# Calculated mean nearest-neighbour distance and work function of films with (110) faces

I used GPAW 26.7.0 with PBEsol to calculate the mean nearest-neighbour distance and work function of 15 films with (110) faces, and the table lists the results.

```json
[
  {"crystal": "Ba3Sr(110)", "crystal structure": "Fm-3m", "film": "13.7 Å", "mean nearest-neighbour distance (Å)": 4.1171, "work function (eV)": 2.5},
  {"crystal": "In(110)", "crystal structure": "bcc", "film": "10.5 Å", "mean nearest-neighbour distance (Å)": 3.1745, "work function (eV)": 3.8},
  {"crystal": "LiIn(110)", "crystal structure": "CsCl type", "film": "9.4 Å", "mean nearest-neighbour distance (Å)": 2.9502, "work function (eV)": 3.5},
  {"crystal": "AgSn2(110)", "crystal structure": "I4/mmm", "film": "9.1 Å", "mean nearest-neighbour distance (Å)": 2.8778, "work function (eV)": 4.3},
  {"crystal": "ScAlAg2(110)", "crystal structure": "Heusler", "film": "6.9 Å", "mean nearest-neighbour distance (Å)": 2.7739, "work function (eV)": 4.0},
  {"crystal": "TiAl(110)", "crystal structure": "Pmmm", "film": "4.7 Å", "mean nearest-neighbour distance (Å)": 2.6781, "work function (eV)": 4.2},
  {"crystal": "NbAs(110)", "crystal structure": "I4_1md", "film": "4.9 Å", "mean nearest-neighbour distance (Å)": 2.5830, "work function (eV)": 4.7},
  {"crystal": "MgNi(110)", "crystal structure": "CsCl type", "film": "12.8 Å", "mean nearest-neighbour distance (Å)": 2.5680, "work function (eV)": 4.0},
  {"crystal": "ScS(110)", "crystal structure": "rock salt", "film": "14.6 Å", "mean nearest-neighbour distance (Å)": 2.5349, "work function (eV)": 3.1},
  {"crystal": "W3Mo2(110)", "crystal structure": "C2/m", "film": "4.2 Å", "mean nearest-neighbour distance (Å)": 2.4665, "work function (eV)": 4.3},
  {"crystal": "Nb3Co2Mo(110)", "crystal structure": "Fmm2", "film": "4.2 Å", "mean nearest-neighbour distance (Å)": 2.4561, "work function (eV)": 4.2},
  {"crystal": "MnNi(110)", "crystal structure": "CsCl type", "film": "10.1 Å", "mean nearest-neighbour distance (Å)": 2.4451, "work function (eV)": 4.8},
  {"crystal": "Al4Co3Ru(110)", "crystal structure": "P4/mmm", "film": "6.1 Å", "mean nearest-neighbour distance (Å)": 2.4433, "work function (eV)": 4.9},
  {"crystal": "Cr4AlTl(110)", "crystal structure": "–", "film": "8 Å, Tl at the surface", "mean nearest-neighbour distance (Å)": 2.3379, "work function (eV)": 4.7},
  {"crystal": "CdO(110)", "crystal structure": "rock salt", "film": "8.3 Å", "mean nearest-neighbour distance (Å)": 2.2755, "work function (eV)": 4.9}
]
```

Crystals with a larger work function mostly have a smaller mean nearest-neighbour distance. Compared with ScS(110), AgSn2(110) has a larger work function, 4.3 eV against 3.1 eV. Its mean nearest-neighbour distance, however, is larger: 2.8778 Å for AgSn2(110) and 2.5349 Å for ScS(110).